Below you will find 11 crystals that contain platinum, together with their maximum atomic spin moments. These numbers were calculated using CP2K and PBEsol. These calculations start from crystal structures that had been relaxed with another method, namely PBE. Bear in mind that the mean atomic mass needs no calculation of this kind, since it comes straight from the formula.

```
crystal      structure  mean atomic mass (u)  max. spin moment of an atom (μB)
Fe5Pt3            Cmmm                 108.1                              2.97
Rb4CrPtF12        R-3m                  45.4                              2.05
Mn2PdPt           Pmmm                 102.8                              4.07
Cs4CrPtF12        R-3m                  55.9                              2.05
MnFe2Pt3        P4/mmm                 125.3                              4.01
CoCuPt2          P-6m2                 128.2                              2.06
CoCuPt            I4mm                 105.9                              1.89
K4CrPtF12         R-3m                  35.1                              2.05
Ni3Pt       Cu3Au type                  92.8                              0.70
CoPt            P4/mmm                 127.0                              1.96
Mn2NiPt         I4/mmm                  90.9                              3.94
```

In this table, the maximum atomic spin moment and the mean atomic mass show no clear relation to each other. The maximum atomic spin moment ranges from 0.70 μB for Ni3Pt up to 4.07 μB for Mn2PdPt. Two crystals can share nearly the same maximum atomic spin moment and still differ in mean atomic mass: Cs4CrPtF12 has 2.05 μB and 55.9 u, while CoCuPt2 has 2.06 μB and 128.2 u.